**Computed mean nearest-neighbour distance, minimum direct gap and effective electron mass in crystals that contain germanium**

The following 13 crystals that contain germanium are listed with their mean nearest-neighbour distance, minimum direct gap and effective electron mass, as calculated with AM05 in the program SIESTA.

| crystal | structure | mean nearest-neighbour distance (Å) | minimum direct gap (eV) | electron mass (mₑ) |
|---|---|---|---|---|
| HfSiGe2O8 | P3m1 | 1.7061 | 2.877 | 0.5 |
| ZrSiGe2O8 | P3m1 | 1.7085 | 2.820 | 0.5 |
| SiGeO4 | P-42_1m | 1.8018 | 2.461 | 0.3 |
| HfSi2GeO8 | Cm | 1.8146 | 3.560 | 0.6 |
| Si2GeSnO8 | Cmm2 | 1.8256 | 1.893 | 0.3 |
| HfSi2GeO8 | Cmm2 | 1.8260 | 2.262 | 0.4 |
| ZrSi2GeO8 | Cmm2 | 1.8271 | 2.078 | 0.4 |
| Li2GeN2 | I4/mmm | 1.8672 | 2.273 | 0.5 |
| Cu4SiGeS6 | P1 | 2.2114 | 0.484 | 0.2 |
| Li4SiGeS6 | P1 | 2.2373 | 2.554 | 1.4 |
| Ag4SiGeS6 | P1 | 2.2758 | 0.747 | 0.2 |
| TiNiGe | half-Heusler | 2.4181 | 1.474 | 0.9 |
| CsGeCl3 | cubic perovskite | 2.8609 | 0.816 | 0.2 |

Of the crystals in the table, HfSi2GeO8 (Cm) has the largest minimum direct gap at 3.560 eV, and Cu4SiGeS6 has the smallest, at 0.484 eV. The mean nearest-neighbour distance and the minimum direct gap broadly move in opposite directions: where the mean nearest-neighbour distance is larger, the minimum direct gap is mostly smaller. Li4SiGeS6 and Si2GeSnO8 go against this tendency. The mean nearest-neighbour distance of Li4SiGeS6 is larger (2.2373 Å against 1.8256 Å), while its minimum direct gap is larger: 2.554 eV against 1.893 eV.